Crystals of space group P4/mmm that contain tungsten and their mean nearest-neighbour distance and elastic constant C12

We look at the mean nearest-neighbour distance and elastic constant C12 of 11 crystals of space group P4/mmm that contain tungsten. The numbers are calculated, not measured. The method is PET-OMAD-S, and the program is UPET.

| crystal | mean nearest-neighbour distance (Å) | C12 (GPa) |
|---|---|---|
| BaHf2W2S6 | 2.511 | 34.35 |
| SrHf2W2S6 | 2.504 | 36.39 |
| CaHf2W2S6 | 2.498 | 38.98 |
| Hf2W2PbS6 | 2.502 | 39.81 |
| ReWO6 | 1.875 | 47.09 |
| Ta2PtW | 2.780 | 161.68 |
| NbAl6W | 2.689 | 178.24 |
| NbW3 | 2.755 | 195.28 |
| TiTaW2Mo4 | 2.723 | 204.13 |
| TiRu6W | 2.687 | 222.95 |
| HfWC2 | 2.219 | 245.30 |

For these crystals, the mean nearest-neighbour distance and the elastic constant C12 appear unrelated. Down one group, in the series CaHf2W2S6 38.98 GPa, SrHf2W2S6 36.39 GPa, BaHf2W2S6 34.35 GPa, the elastic constant C12 decreases steadily.